# Effective hole mass, formation energy and volume per atom across crystals that contain silicon

The table below lists the effective hole mass, formation energy and volume per atom of 11 crystals that contain silicon, calculated with mBEEF in VASP.

```
crystal,structure,hole mass (mₑ),formation energy (eV/atom),volume per atom (Å³)
ZnSiO3,R3c,1.990,-2.21,8.41
BaNa2SiS4,I-42m,1.421,-1.53,24.91
BaNa2SiSe4,I-42m,1.133,-1.34,28.48
BaNa2SiTe4,I-42m,0.817,-1.02,35.98
MgCu2SiS4,I-42m,0.867,-0.81,18.69
CdCu2SiSe2S2,Fmm2,0.541,-0.49,20.91
CdSiAs2,I-42d,0.181,-0.19,23.93
Cd2SiSnP4,I-4,0.359,-0.19,23.35
MgZnSi2Sb2As2,C2,0.239,-0.15,25.49
CdSiSbAs,I2_12_12_1,0.127,-0.06,26.91
CdSiSb2,I-42d,0.092,0.03,30.01
```

Sorting the table by effective hole mass shows the formation energy changing in the opposite direction in most cases, if not in all. Among the crystals that break the pattern are MgCu2SiS4 and BaNa2SiTe4, where a larger effective hole mass for MgCu2SiS4 (0.867 mₑ against 0.817 mₑ) goes with a higher formation energy (-0.81 eV/atom against -1.02 eV/atom). Taking only the 5 crystals that contain cadmium, the effective hole mass averages 0.260 mₑ, whereas the others average 1.078 mₑ.

Not all of the crystals listed here are necessarily accessible in practice, since calculations of this kind do not settle that question, and some exist only on paper.